**The distance to the site's neighbours and change in volume per atom of point defects in crystals that contain oxygen**

Calculations with PBEsol in VASP gave the distance to the site's neighbours and change in volume per atom of 10 point defects in crystals that contain oxygen. These values are collected in the table.

| crystal | crystal structure | defect | mean distance to neighbours (Å) | change in volume (%) |
|---|---|---|---|---|
| Mg4ZrSnO8 | P2/m | 25% Bi | 2.6474 | 10.78 |
| BaTiO3 | Amm2 | 16.7% Cl | 2.4029 | 10.28 |
| ZnO | wurtzite | 25% Te | 2.6619 | 9.35 |
| Si3GeO8 | Cmmm | 16.7% Sb | 2.0366 | 8.86 |
| Ba3Zr2O7 | I4/mmm | As-doped, cell of 24 atoms | 2.5608 | 7.90 |
| ScAlO3 | R3c | 12.5% Pb | 2.2656 | 6.09 |
| SrTiO3 | P4/mmm | Ta-doped, −0.75% biaxial strain in the (001) plane, cell of 40 atoms | 1.9613 | 0.74 |
| MnNiO3 | R-3 | Co-doped, cell of 40 atoms | 2.0046 | 0.17 |
| TiZnO3 | R3c | 12.5% Al | 1.9306 | -0.85 |
| AgO | P4_2/mmc | 12.5% Li | 2.0906 | -3.70 |

The distance to the site's neighbours tends to follow the change in volume per atom. It is mostly larger where the change in volume per atom is larger. Check Ta-doped SrTiO3 and AgO with 12.5% Li for yourself. Ta-doped SrTiO3 has the larger change in volume per atom (0.74 %, against -3.70 % for AgO with 12.5% Li), yet its distance to the site's neighbours (1.9613 Å) is smaller than that of AgO with 12.5% Li (2.0906 Å). The distance to the site's neighbours ranges from 1.9306 Å for TiZnO3 with 12.5% Al to 2.6619 Å for ZnO with 25% Te.